**Calculated change in volume per atom and distance to the site's neighbours for point defects in crystals that contain bromine**

The table lists 9 point defects in crystals that contain bromine with their change in volume per atom and distance to the site's neighbours. All values were calculated with PET-OMat-S+D3(BJ) in UPET.

\begin{tabular}{lrrrr}
\hline
crystal & crystal structure & defect & change in volume (\%) & mean distance to neighbours (Å) \\
\hline
BeBr2 & Ibam & Se-doped, cell of 30 atoms & -0.4 & 2.1654 \\
PdBr2 & C2/c & 12.5\% Te & -6.1 & 2.5555 \\
InBrO & Pmmn & 25\% S & -1.9 & 2.5673 \\
Na2BrF & P4/mmm & S-doped, cell of 32 atoms & -0.8 & 2.6381 \\
Mg4AsBr3Cl2 & P-62m & 12.5\% Cu & -1.5 & 2.6450 \\
NbBr4 & C2/m & 4.17\% Te & 0.7 & 2.7162 \\
MgBr2 & CdI2 type & 11.1\% In, −0.5\% biaxial strain in the (0001) plane & 0.9 & 2.8391 \\
SbBr3 & R-3 & Pb-doped, cell of 32 atoms & 1.8 & 3.0114 \\
BiBr3 & C2/m & Pb-doped, cell of 32 atoms & 1.7 & 3.0160 \\
\hline
\end{tabular}

On the whole, a crystal with a larger distance to the site's neighbours also has a larger change in volume per atom. This is a tendency, not a law. Compare InBrO with 25% S and Se-doped BeBr2. InBrO with 25% S has the larger distance to the site's neighbours, 2.5673 Å against 2.1654 Å. But its change in volume per atom, -1.9 %, is smaller than the -0.4 % of Se-doped BeBr2. Of all the crystals here, Pb-doped SbBr3 has the largest change in volume per atom: 1.8 %. At the other end sits PdBr2 with 12.5% Te, with -6.1 %. With 2.5555 Å and 2.5673 Å, PdBr2 with 12.5% Te and InBrO with 25% S are nearly level in distance to the site's neighbours. In change in volume per atom they differ clearly: -6.1 % against -1.9 %.